For 8 crystals that contain sulfur, the table gives the Fermi velocities as we calculate them with BLYP, using Quantum ESPRESSO. These calculations start from structures that we relax beforehand with PBEsol. The formula alone gives the mean atomic mass, so this column is not a calculated result.

| crystal | structure | mean Fermi velocity (×10⁵ m/s) | mean atomic mass (u) |
|---|---|---|---|
| LuS | NiAs type | 4.4 | 103.5 |
| MnBiSeS | P3m1 | 3.9 | 93.7 |
| CuS | P4_2/mmc | 6.3 | 47.8 |
| MnMoSeS | P3m1 | 3.4 | 65.5 |
| MnWSeS | P3m1 | 3.6 | 87.5 |
| TiS | wurtzite | 1.7 | 40.0 |
| TiS | WC type | 2.4 | 40.0 |
| TiS | NiAs type | 2.6 | 40.0 |

In most cases, a higher mean atomic mass goes with a higher Fermi velocity. MnBiSeS and CuS go against this tendency: MnBiSeS has the higher mean atomic mass (93.7 u against 47.8 u), yet its Fermi velocity is lower, 3.9 ×10⁵ m/s against 6.3 ×10⁵ m/s. TiS (wurtzite) gives the lowest Fermi velocity we find in this table, 1.7 ×10⁵ m/s, while CuS gives the highest Fermi velocity, 6.3 ×10⁵ m/s. Whether all of these crystals can be made lies outside what such calculations show, and some are known only on paper.